### Table of density of states near the Fermi level and work function for a set of films that contain hafnium

This table brings together the density of states near the Fermi level and work function of 9 films that contain hafnium. The numbers come from calculations with r2SCAN in the unnamed code. The geometries used here come from an earlier relaxation with PBEsol.

| crystal | crystal structure | film | DOS within 0.2 eV of the Fermi level (states/eV per atom) | work function (eV) |
|---|---|---|---|---|
| Zr2HfN3(010) | Immm | 6.8 Å | 0.3 | 2.0 |
| HfVN2(11-20) | P-6m2 | 5.3 Å | 0.5 | 2.7 |
| Hf4TiN5(110) | I4/mmm | 4.5 Å | 0.5 | 2.7 |
| ZrHfN(100) | Pmn2_1 | 4.9 Å | 0.9 | 3.4 |
| ZrHfSi2(010) | P2_1/m | 7.5 Å | 0.4 | 3.5 |
| ZrHf4C5(110) | C2/m | 9.3 Å | 0.2 | 3.6 |
| Hf2Cu(001) | I4/mmm | 16.5 Å | 1.3 | 3.8 |
| Hf3Ge2(100) | P4/mbm | 3.5 Å | 1.2 | 3.9 |
| HfTiSi4(001) | C2/m | 19.2 Å | 0.3 | 4.8 |

Among these crystals, Hf2Cu(001) has the highest density of states near the Fermi level, at 1.3 states/eV per atom, while ZrHf4C5(110) has the lowest density of states near the Fermi level, at 0.2 states/eV per atom. There is no clear link between the work function and the density of states near the Fermi level in these results.